# Crystals that contain zirconium: transverse speed of sound and elastic constant C44

The following table collects the calculated transverse speed of sound and elastic constant C44 of 9 crystals that contain zirconium. The calculations were carried out in UPET 0.3.1 at the PET-MAD-S 1.6 level.

| crystal | transverse speed of sound (km/s) | C44 (GPa) |
|---|---|---|
| ZrZn3 (Fm-3m) | 1.84 | 24.0 |
| ZrNF (half-Heusler) | 3.17 | 25.8 |
| SrZrSb2 (R-3m) | 2.30 | 44.4 |
| ZrHf2Nb2N5 (I4mm) | 3.22 | 54.5 |
| Zr2TaSiC4 (P3m1) | 3.41 | 57.1 |
| ZrN (rock salt) | 4.29 | 99.1 |
| Ba3ZrSn2O9 (P-3m1) | 3.88 | 106.5 |
| ZrHf2Ti2N5 (R3m) | 3.86 | 180.1 |
| ZrHfTi2N4 (R-3m) | 4.20 | 180.6 |

Crystals with a higher elastic constant C44 tend to have a higher transverse speed of sound as well. The tendency does not hold for ZrHf2Ti2N5 and ZrN. With an elastic constant C44 of 180.1 GPa, ZrHf2Ti2N5 exceeds ZrN (99.1 GPa), but the transverse speed of sound of ZrHf2Ti2N5, 3.86 km/s, is lower than that of ZrN, 4.29 km/s.